Using VASP 6.6.1 with PBE, the distance to the site's neighbours and change in volume per atom were computed for 11 point defects in crystals that contain arsenic. The table below summarises the results.

| crystal | crystal structure | defect | mean distance to neighbours (Å) | change in volume (%) |
|---|---|---|---|---|
| B6As | R-3m | Si-doped, cell of 28 atoms | 2.05 | 3.9 |
| Ga3In3As5P | P3m1 | 6.67% C | 2.17 | -3.5 |
| Ga5AsP4 | Imm2 | 20% Si | 2.29 | -1.9 |
| CaFe2As2 | I4/mmm | 25% Ru | 2.40 | 3.1 |
| GaInAsP | Pmm2 | Zn-doped, cell of 32 atoms | 2.44 | -1.7 |
| AlIn2As2P | Cm | 25% Si | 2.55 | 0.8 |
| Al5As4P | R3m | Ge-doped, cell of 30 atoms | 2.55 | 0.8 |
| GaInAs2 | R3m | 14.3% Sn, +0.8% biaxial strain in the (0001) plane | 2.67 | 0.6 |
| In6Sb5As | P-4m2 | Zn-doped, cell of 24 atoms | 2.69 | -1.9 |
| Al3InAs4 | R3m | 25% Sn | 2.80 | 4.7 |
| Ca3SbAs | Pmm2 | 8.33% La, −1% biaxial strain in the (001) plane | 3.33 | 0.4 |

The distance to the site's neighbours ranged from 2.05 Å for Si-doped B6As to 3.33 Å for Ca3SbAs with 8.33% La. Within this table, the change in volume per atom showed no consistent dependence on the distance to the site's neighbours. For CaFe2As2 with 25% Ru and Zn-doped GaInAsP, the distance to the site's neighbours was close (2.40 Å and 2.44 Å), whereas the change in volume per atom was not: 3.1 % for CaFe2As2 with 25% Ru and -1.7 % for Zn-doped GaInAsP.